The table lists the mean nearest-neighbour distance and band gap of 10 films that contain oxygen, calculated with PBE in VASP.

\begin{tabular}{lrrrr}
\hline
crystal & crystal structure & film & mean nearest-neighbour distance (Å) & band gap (eV) \\
\hline
VWO4(010) & Cmmm & 10.3 Å & 1.945 & 0.00 \\
CrMoO4(100) & Cmmm & 13.0 Å & 1.891 & 0.00 \\
TiVO4(100) & I-4m2 & 5.7 Å & 1.849 & 0.00 \\
Cu2O(111) & Pn-3m & 9.9 Å & 1.859 & 0.50 \\
ZnCdO2(11-20) & R3m & 5.1 Å & 1.972 & 1.08 \\
ScInO3(100) & C2/m & 11.6 Å & 2.070 & 1.95 \\
Mg3Zn2O5(110) & I4/mmm & 6.4 Å & 2.120 & 2.07 \\
La2S2O(010) & Pnma & 8.2 Å & 2.503 & 2.30 \\
LiNbO3(10-11) & R-3 & 13.0 Å & 1.904 & 3.68 \\
SiO2(100) & Pna2\_1 & 5.1 Å & 1.630 & 5.60 \\
\hline
\end{tabular}

Between mean nearest-neighbour distance and band gap, the values in the table reveal no clear connection. Although the mean nearest-neighbour distance of CrMoO4(100) (1.891 Å) is close to that of LiNbO3(10-11) (1.904 Å), their band gaps differ clearly, at 0.00 eV and 3.68 eV.